# Films with (110) faces: mean nearest-neighbour distance, surface energy and work function

Listed below are 14 films with (110) faces with their mean nearest-neighbour distance, surface energy and work function. The values were calculated in the unnamed plane-wave code at the r2SCAN level.

```
crystal,crystal structure,film,mean nearest-neighbour distance (Å),surface energy (J/m²),work function (eV)
Al2CoRu(110),Heusler,8.3 Å,2.488,2.52,4.77
YCu(110),CsCl type,12.1 Å,2.883,1.20,3.25
ScInPdPt(110),F-43m,6.9 Å,2.737,1.24,4.19
AlPd(110),P2_13,13.7 Å,2.533,1.85,4.61
NiCu(110),P4/mmm,3.4 Å,2.389,2.19,4.94
ThPdSn(110),half-Heusler,7.1 Å,2.832,1.43,3.54
TiTa4Mo5(110),P4/mmm,4.5 Å,2.637,2.82,4.60
NiCu2(110),fluorite,7.5 Å,2.333,1.47,4.78
Ti2ZnSn(110),Pmmm,7.1 Å,2.774,1.34,4.20
WMoN(110),P2/m,4.9 Å,1.996,1.84,4.64
NbN(110),zinc blende,8.4 Å,1.975,1.11,4.25
TiAlCu2(110),P4mm,4.1 Å,2.472,1.62,4.35
YPtSb(110),half-Heusler,9.2 Å,2.755,1.24,3.55
Zr3AlIn2(110),P4/mmm,6.5 Å,3.026,1.44,3.86
```

In most cases, a larger mean nearest-neighbour distance went with a smaller work function. Al2CoRu(110) and NbN(110) went against this. With a mean nearest-neighbour distance of 2.488 Å, Al2CoRu(110) exceeded NbN(110), at 1.975 Å, yet the work function of Al2CoRu(110) was 4.77 eV and thus larger than the 4.25 eV of NbN(110). Of the crystals in the table, Zr3AlIn2(110) had the largest mean nearest-neighbour distance, at 3.026 Å, and NbN(110) the smallest, at 1.975 Å.